### Density of states near the Fermi level and maximum shift of a host atom across point defects in crystals that contain zirconium

For 8 point defects in crystals that contain zirconium, the density of states near the Fermi level and maximum shift of a host atom were calculated with PBE using VASP 6.6.1, and the results are collected below.

```
crystal   crystal structure                                             defect  DOS within 0.4 eV of the Fermi level (states/eV per atom)  max. shift of a host atom (Å)
Zr2CS              P6_3/mmc                        S vacancy, cell of 31 atoms                                                       0.27                            0.0
ZrHfN2             I4_1/amd                        N vacancy, cell of 31 atoms                                                       0.33                            0.0
ZrN               rock salt                        N vacancy, cell of 31 atoms                                                       0.36                            0.0
ZrTiN2                P-6m2                       Zr vacancy, cell of 35 atoms                                                       0.33                            0.1
Zr4Al3               P6/mmm  Al-on-Zr antisite (8-fold site), cell of 28 atoms                                                       0.61                            0.1
Zr3TiN4                Pmmm                       Ti vacancy, cell of 31 atoms                                                       0.37                            0.1
Zr10Al6O              P-31m                  Al interstitial, cell of 35 atoms                                                       0.83                            0.3
ZrTaAlC               P-3m1                  Al interstitial, cell of 33 atoms                                                       0.37                            0.9
```

The Al interstitial in Zr10Al6O has the highest density of states near the Fermi level in the table, at 0.83 states/eV per atom, and the S vacancy in Zr2CS the lowest, at 0.27 states/eV per atom. As a rule, the maximum shift of a host atom and the density of states near the Fermi level go up together here, though not in every case. It does not hold for the Zr vacancy in ZrTiN2 and the N vacancy in ZrN. Here the crystal with the larger maximum shift of a host atom, the Zr vacancy in ZrTiN2 (0.1 Å against 0.0 Å), is also the one whose density of states near the Fermi level is lower (0.33 states/eV per atom against 0.36 states/eV per atom).